### Table of gap between filled and empty levels, distance to the site's neighbours and maximum atomic spin moment for vanadium-doped crystals

The data set covers 11 vanadium-doped crystals. For each crystal it gives gap between filled and empty levels, distance to the site's neighbours and maximum atomic spin moment, calculated with PBEsol using the unnamed plane-wave code.

\begin{tabular}{lrrrrr}
\hline
crystal & crystal structure & defect & gap between filled and empty levels (eV) & mean distance to neighbours (Å) & max. spin moment of an atom (μB) \\
\hline
ZrTiPb2O6 & P4mm & V-doped, cell of 40 atoms & 0.440 & 1.680 & 0.61 \\
HfTiPb2O6 & Pmm2 & V-doped, cell of 40 atoms & 0.461 & 1.912 & 0.63 \\
SrHfTiPbO6 & I-4 & V-doped, cell of 40 atoms & 0.000 & 1.930 & 0.69 \\
GeSn3O8 & C2/m & V-doped, cell of 48 atoms & 0.000 & 1.939 & 0.72 \\
BaZrO3 & I4/mcm & V-doped, cell of 40 atoms & 0.197 & 1.978 & 0.77 \\
ZrO2 & Pca2\_1 & V-doped, cell of 48 atoms & 0.410 & 2.107 & 0.78 \\
Ba2SnO4 & I4/mmm & V-doped, cell of 35 atoms & 0.372 & 1.961 & 0.80 \\
CdCuAgSiTe4 & I-4 & V-doped, cell of 40 atoms & 0.103 & 2.551 & 1.25 \\
TiNiO3 & R-3 & V-doped, cell of 40 atoms & 0.000 & 1.928 & 1.50 \\
GaP & zinc blende & V-doped, cell of 54 atoms & 0.476 & 2.338 & 1.58 \\
AlP & zinc blende & V-doped, cell of 54 atoms & 0.396 & 2.353 & 1.65 \\
\hline
\end{tabular}

- The maximum atomic spin moment ranges from 0.61 μB for V-doped ZrTiPb2O6 to 1.65 μB for V-doped AlP.
- A larger distance to the site's neighbours tends to go with a larger maximum atomic spin moment.
- V-doped BaZrO3 and V-doped TiNiO3 are one exception to this. The distance to the site's neighbours of V-doped BaZrO3 is larger (1.978 Å against 1.928 Å). Its maximum atomic spin moment is smaller (0.77 μB against 1.50 μB).
- For the 8 crystals that contain oxygen, the maximum atomic spin moment averages 0.81 μB. For all others it averages 1.49 μB.